# Formation energies of crystals that contain tungsten

Using GPAW, the formation energies of the 16 crystals that contain tungsten collected in this table were computed with r2SCAN+D3(BJ). As for the mean atomic mass, it is fixed by the formula and does not depend on the calculations.

\begin{tabular}{lrrr}
\hline
crystal & structure & mean atomic mass (u) & formation energy (eV/atom) \\
\hline
NbW3S8 & Cm & 75 & -1.08 \\
Nb2W2Se3S5 & Pm & 79 & -1.00 \\
TaW3Se3S5 & Cm & 94 & -0.94 \\
NbW3Se4S4 & Pm & 91 & -0.89 \\
WMo3S8 & Pm & 61 & -0.88 \\
Nb2W2Te2SeS5 & Pm & 87 & -0.87 \\
TaReW2S8 & P2/m & 83 & -0.76 \\
ReWS4 & P2\_1/m & 83 & -0.74 \\
Nb2W2TeSe7 & Pm & 103 & -0.74 \\
ReWS4 & C2/m & 83 & -0.73 \\
Ta2W2TeSe7 & Pm & 117 & -0.70 \\
WMoTeSe2S & Pm & 100 & -0.65 \\
WMo3Se8 & Pm & 92 & -0.62 \\
WMo3Te5Se3 & Pm & 112 & -0.37 \\
WTeSe & P-3m1 & 130 & -0.34 \\
WMo3Te8 & Pm & 124 & -0.26 \\
\hline
\end{tabular}

In most cases, a higher mean atomic mass goes together with a higher formation energy. This does not hold for TaW3Se3S5 compared with ReWS4 (P2_1/m). With a higher mean atomic mass, 94 u versus 83 u, TaW3Se3S5 nonetheless has a lower formation energy, −0.94 eV/atom versus −0.74 eV/atom. Each step down the group in WMo3S8 −0.88 eV/atom, WMo3Se8 −0.62 eV/atom, WMo3Te8 −0.26 eV/atom is accompanied by an increase in the formation energy. Splitting the table into the 10 crystals that contain sulfur and the rest gives mean values of formation energy of −0.85 eV/atom and −0.51 eV/atom, respectively. With −0.26 eV/atom, WMo3Te8 shows the highest formation energy in the table, while the lowest formation energy, −1.08 eV/atom, belongs to NbW3S8.